For this table we took 15 point defects in crystals that contain oxygen and ran r2SCAN calculations in the unnamed code to get their substitution energy and change in volume per atom.

```
crystal,crystal structure,defect,substitution energy (eV),change in volume (%)
TiO2,I4_1/amd,"Ru-doped, cell of 30 atoms",7.5,0.6
LaAlO3,R-3c,"Ta-doped, cell of 40 atoms",7.4,-0.3
Al2O3,C2/m,"Ge-doped, cell of 60 atoms",6.3,1.1
MgSiO3,R-3,"Ga-doped, cell of 40 atoms",5.2,2.0
SrCaRu2O6,Amm2,"P-doped, cell of 30 atoms",5.1,4.9
Ba2CuO3,Immm,"N-doped, cell of 30 atoms",4.3,1.0
MgZn2O3,P3m1,"Ag-doped, cell of 48 atoms",4.2,1.2
SrTiO3,I4/mcm,"Gd-doped, cell of 40 atoms",3.8,4.1
Ca3GeO,Pm-3m,"S-doped, cell of 40 atoms",3.7,4.4
RuO2,P4_2/mnm,"S-doped, cell of 24 atoms",2.6,3.9
HfO2,P4_2/nmc,"Er-doped, cell of 24 atoms",2.3,0.7
Na2BiSbO4,C2,"F-doped, cell of 32 atoms",-0.5,-0.4
Cu2O,Pn-3m,"Na-doped, cell of 24 atoms",-1.3,2.5
PbO2,Pnma,"Sn-doped, cell of 24 atoms",-2.3,-1.6
IrO2,P4_2/mnm,"Lu-doped, cell of 24 atoms",-6.0,3.6
```

Looking down the change in volume per atom column, P-doped SrCaRu2O6 came out on top with 4.9 %, while Sn-doped PbO2 was at the other end with -1.6 %. We looked for a link between substitution energy and change in volume per atom and, for these crystals, did not find a clear one.